### Electron affinity, band gap and ionisation energy of films with (100) faces

The electron affinity, band gap and ionisation energy given here for 6 films with (100) faces came from LDA calculations run in CP2K. Before these calculations, all structures were relaxed with PBEsol.

| crystal | crystal structure | film | electron affinity (eV) | band gap (eV) | ionisation energy (eV) |
|---|---|---|---|---|---|
| SnO2(100) | rutile | 11.9 Å | 7.123 | 1.3 | 8.41 |
| Te8Se(100) | C2 | 3.7 Å | 4.182 | 1.0 | 5.18 |
| Mg2SiSnN4(100) | I-4 | 4.7 Å | 3.994 | 0.8 | 4.77 |
| NaLaCd4P4(100) | P2/m | 7.0 Å | 3.698 | 0.9 | 4.58 |
| ZrO2(100) | P4_2/nmc | 9.0 Å | 2.600 | 3.0 | 5.55 |
| NaN3(100) | C2/m | 11.8 Å | 1.757 | 4.0 | 5.78 |

In most pairs of crystals, the one with the higher ionisation energy also had the larger band gap. An example that did not follow was SnO2(100) against ZrO2(100). The ionisation energy was 8.41 eV for SnO2(100) and 5.55 eV for ZrO2(100), yet the band gap of SnO2(100) (1.3 eV) was smaller than that of ZrO2(100) (3.0 eV). The band gap was largest for NaN3(100) and smallest for Mg2SiSnN4(100), with values of 4.0 eV and 0.8 eV.